# Values of electron affinity, ionisation energy and minimum direct gap calculated for films with (11-20) faces

For 12 films with (11-20) faces, the electron affinity, ionisation energy and minimum direct gap given below were calculated with PBE in the unnamed code.

```
crystal              crystal structure                    film  electron affinity (eV)  ionisation energy (eV)  minimum direct gap (eV)
AlIn4Sb3As2(11-20)                 R3m                   6.8 Å                   4.421                     4.8                     0.58
GaInAs2(11-20)                     R3m                   6.3 Å                   4.515                     5.0                     0.75
Li4CdP2(11-20)                    R-3m                   6.6 Å                   3.273                     4.2                     1.05
AlInSbAs(11-20)                   P3m1                   8.6 Å                   3.958                     5.0                     1.09
SnPbSe2(11-20)                    R-3m                   4.3 Å                   3.386                     4.7                     1.42
SiGe3(11-20)                       R3m         6.0 Å, H-capped                   3.333                     4.7                     1.49
BaSrO2(11-20)                     R-3m                   3.8 Å                   1.275                     3.1                     1.87
Si5Sn(11-20)                      P3m1         4.0 Å, H-capped                   3.043                     5.1                     2.06
ZnSe(11-20)                          –  8 Å, Se at the surface                   3.786                     5.9                     2.08
Sr3Ca2PbCl12(11-20)                  –  8 Å, Ca at the surface                   2.147                     6.1                     4.02
BN(11-20)                     wurtzite                  10.2 Å                   2.671                     6.7                     4.30
CaClF(11-20)                  P6_3/mmc                   9.8 Å                   1.607                     6.6                     4.95
```

The electron affinity broadly decreases as the minimum direct gap increases across the table. ZnSe(11-20) is an exception: its minimum direct gap is larger than that of Li4CdP2(11-20) (2.08 eV against 1.05 eV), yet its electron affinity is larger (3.786 eV against 3.273 eV).